This section collects work function and density of states near the Fermi level for 13 films that contain copper. The values are results of PBEsol calculations carried out with VASP.

| crystal | crystal structure | film | work function (eV) | DOS within 0.2 eV of the Fermi level (states/eV per atom) |
|---|---|---|---|---|
| Zn4NiCuPt2(110) | – | 9 Å, Cu at the surface | 4.91 | 0.308 |
| LaCu2Ge2(100) | I4/mmm | 6.3 Å | 4.00 | 0.556 |
| CuBi(10-10) | NiAs type | 7.5 Å | 3.93 | 0.306 |
| CuAg2Sb(100) | Pmn2_1 | 9.2 Å | 4.37 | 0.192 |
| MgCu2O3(010) | Pmmn | 18.7 Å | 5.57 | 0.475 |
| CuIr2(101) | I4/mcm | 8.8 Å | 5.17 | 1.106 |
| ZnCuTe2(11-20) | P3m1 | 8.3 Å | 5.24 | 0.469 |
| CoCuSi2(010) | Pmn2_1 | 15.5 Å | 4.78 | 0.406 |
| TiCu2(001) | Cmcm | 8.7 Å | 4.62 | 0.713 |
| NiCuSb2(11-20) | P-3m1 | 8.1 Å | 4.58 | 0.443 |
| CuAuSb2(10-10) | P-3m1 | 11.1 Å | 4.44 | 0.316 |
| Ti2CuAg(110) | P4mm | 6.7 Å | 4.34 | 1.144 |
| Al3CuAg(11-20) | P3m1 | 4.2 Å | 4.47 | 0.372 |

Comparing the density of states near the Fermi level with the work function across the table reveals no consistent pattern. At the upper end of the work function column stands MgCu2O3(010) with 5.57 eV. At the lower end stands CuBi(10-10) with 3.93 eV.